Results for crystals that contain lanthanum: calculated formation energy and Debye temperature

The table below lists the formation energy and Debye temperature of 18 crystals that contain lanthanum, calculated with PET-OMat-S in UPET.

```
crystal,formation energy (eV/atom),elastic Debye temperature (K)
LaTlSe2 (R-3m),-1.4622,176.5
La2Ag17 (R-3m),-0.1142,181.1
LaZnAuSb2 (P3m1),-0.5815,193.8
LaGdPt2Bi2 (P-4m2),-0.9949,198.4
La2Sn5Pb (Pmmm),-0.5565,201.6
LaYRh2As2 (Pmm2),-1.0900,206.3
LaGa3Rh (I4mm),-0.7005,218.2
Cs3La2LuS6 (C2/m),-1.8640,226.7
SrLaPd4Ge4 (P4/mmm),-0.7784,242.3
LaCdGe (P-6m2),-0.5285,257.1
LaCu2Pt3 (Cmmm),-0.6586,258.5
LaMn4In8 (I4/mmm),-0.0577,292.3
La4Ga2N5 (C2/m),-0.9813,300.5
LiLaVAs2 (Pmmm),-0.6940,335.7
La2AlGaNi8 (P-6m2),-0.4180,352.6
LaZnSi (P6_3/mmc),-0.6515,359.4
LaMnRuSi2 (I-4m2),-0.7172,410.5
LaB6 (Pm-3m),-0.5524,770.0
```

With a formation energy of -0.0577 eV/atom, LaMn4In8 stands at the top of the set. Cs3La2LuS6 stands at the bottom, with -1.8640 eV/atom. Taken across the table, formation energy and Debye temperature vary without any evident pattern between them. A comparison of La2Sn5Pb and LaB6 shows that a nearly equal formation energy (-0.5565 eV/atom, -0.5524 eV/atom) can go with a clearly different Debye temperature (201.6 K, 770.0 K).